Bulk modulus and shear modulus across crystals that contain fluorine

The table below lists the bulk modulus and shear modulus of 13 crystals that contain fluorine, all calculated with PET-MAD-S 1.6 in UPET.

```
crystal      structure  bulk modulus (GPa)  shear modulus (GPa)
LiScN2F2        P2_1/c                57.1                35.27
LaYCF             P3m1                75.2                51.11
Cd2SnF6           Cmmm                97.9                27.79
MgPdPt2N3F3         Pm                89.7                31.52
BaLiGaF6          P312                54.2                22.19
In2H2Cl3F         Fmmm                53.1                22.84
NaAsF4            Cmmm                49.3                20.48
K2ZnCl2F2       I4/mmm                27.6                11.20
Ba2HI2F          P-4m2                27.5                15.68
K2CaZnF6        P4/mmm                62.4                28.41
CsRbF2            R-3m                26.6                12.19
AgAsF4            Cmmm                57.8                 8.63
NaAgAu2F8         I422                43.6                16.65
```

On the whole, bulk modulus goes up with shear modulus: where the shear modulus is higher, the bulk modulus tends to be higher too. This does not hold for NaAsF4 and AgAsF4, though: the shear modulus of NaAsF4 is higher (20.48 GPa compared with 8.63 GPa), yet its bulk modulus is lower than that of AgAsF4 (49.3 GPa compared with 57.8 GPa). Of all the crystals here, CsRbF2 has the lowest bulk modulus, 26.6 GPa, and Cd2SnF6 the highest, 97.9 GPa.